**Table of band gap on the k-point mesh and volume per atom: crystals that contain lead**

The band gap on the k-point mesh and volume per atom below were calculated for 11 crystals that contain lead with PBE+U, using VASP 6.6.1. Zero stands for any gap under 0.1 eV.

| crystal | structure | gap on the k-point mesh (eV) | volume per atom (Å³) |
|---|---|---|---|
| V2Ni2PbO8 | R-3 | 3.17 | 12.6 |
| NiPbAsO4 | P-1 | 1.52 | 17.6 |
| TaFePbO5 | C2/c | 2.43 | 14.7 |
| Mn2FePb2O8 | P2_1/m | 0.96 | 15.3 |
| Fe2WPb3O9 | P-3m1 | 2.49 | 13.0 |
| RbNiPbF7 | Cmcm | 1.99 | 15.8 |
| Li11Gd2Pb5 | P-3m1 | 0.00 | 22.1 |
| MnSiPbO4 | Pnma | 2.96 | 14.7 |
| Hf4Ni3PbO12 | Pm | 2.72 | 12.1 |
| Mn2Si4Pb3O14 | P321 | 0.63 | 13.1 |
| MnPbBiO5 | C2/m | 0.74 | 15.6 |

Of all entries, Li11Gd2Pb5 has the largest volume per atom (22.1 Å³) and Hf4Ni3PbO12 the smallest (12.1 Å³). As band gap on the k-point mesh rises, volume per atom mostly falls. Compare RbNiPbF7 with Mn2Si4Pb3O14. With 1.99 eV, RbNiPbF7 has the larger band gap on the k-point mesh (against 0.63 eV), yet its volume per atom of 15.8 Å³ is larger than the 13.1 Å³ of Mn2Si4Pb3O14.